# Point defects in crystals that contain caesium: maximum atomic spin moment and gap between filled and empty levels

The maximum atomic spin moment and gap between filled and empty levels shown here for 7 point defects in crystals that contain caesium are calculated values. GPAW 26.7.0 was used, with PBE0@PBE as the method. The crystal structures had been relaxed with PBE before these calculations.

\begin{tabular}{lrrrr}
\hline
crystal & crystal structure & defect & max. spin moment of an atom (μB) & gap between filled and empty levels (eV) \\
\hline
CsH & CsCl type & H vacancy, cell of 31 atoms & 0.008 & 1.6 \\
CsGaS2 & C2/c & Cs interstitial, cell of 33 atoms & 0.202 & 1.7 \\
CsAlO2 & Fd-3m & Al interstitial, cell of 33 atoms & 0.133 & 2.1 \\
CsRbTeBr6 & F-43m & Te vacancy, cell of 35 atoms & 0.508 & 2.4 \\
Cs2RbF3 & Fmmm & Se-doped, −1.2\% biaxial strain in the (110) plane, cell of 30 atoms & 0.354 & 2.5 \\
Cs2PdCl4 & P4/mmm & Cl vacancy, cell of 27 atoms & 0.602 & 2.7 \\
CsLiSO4 & P6\_3 & S vacancy, cell of 27 atoms & 0.930 & 3.6 \\
\hline
\end{tabular}

A tendency can be seen for the gap between filled and empty levels to be larger in crystals whose maximum atomic spin moment is larger. This does not hold for every pair. The Cs interstitial in CsGaS2 has a larger maximum atomic spin moment than the Al interstitial in CsAlO2 (0.202 μB against 0.133 μB), but a smaller gap between filled and empty levels (1.7 eV against 2.1 eV). Among the listed crystals, the maximum atomic spin moment is largest for the S vacancy in CsLiSO4, at 0.930 μB, and smallest for the H vacancy in CsH, at 0.008 μB.